### Density and lattice parameter a across crystals of space group P-6m2 that contain ruthenium

What follows are the calculated density and lattice parameter a of 6 crystals of space group P-6m2 that contain ruthenium. The method was r2SCAN+rVV10, and the program was VASP 6.6.1. The mean atomic mass is not a computed result. It follows directly from each formula.

| crystal | density (g/cm³) | mean atomic mass (u) | a (Å) |
|---|---|---|---|
| Al2Ru3 | 7.74 | 71 | 4.206 |
| Ru3Si2 | 8.21 | 72 | 4.022 |
| Ru3Ge2 | 9.68 | 90 | 4.128 |
| NiIrRu2 | 14.41 | 113 | 2.685 |
| NiPtRu2 | 14.24 | 114 | 2.697 |
| IrRu | 17.59 | 147 | 2.717 |

In most cases, the crystals with the higher density show the smaller lattice parameter a. Compare Ru3Ge2 with Ru3Si2. The density is 9.68 g/cm³ for Ru3Ge2 and 8.21 g/cm³ for Ru3Si2. The lattice parameter a is 4.128 Å for Ru3Ge2 and 4.022 Å for Ru3Si2. So Ru3Ge2 has the higher density but the larger lattice parameter a. The lattice parameter a is largest for Al2Ru3 (4.206 Å) and smallest for NiIrRu2 (2.685 Å).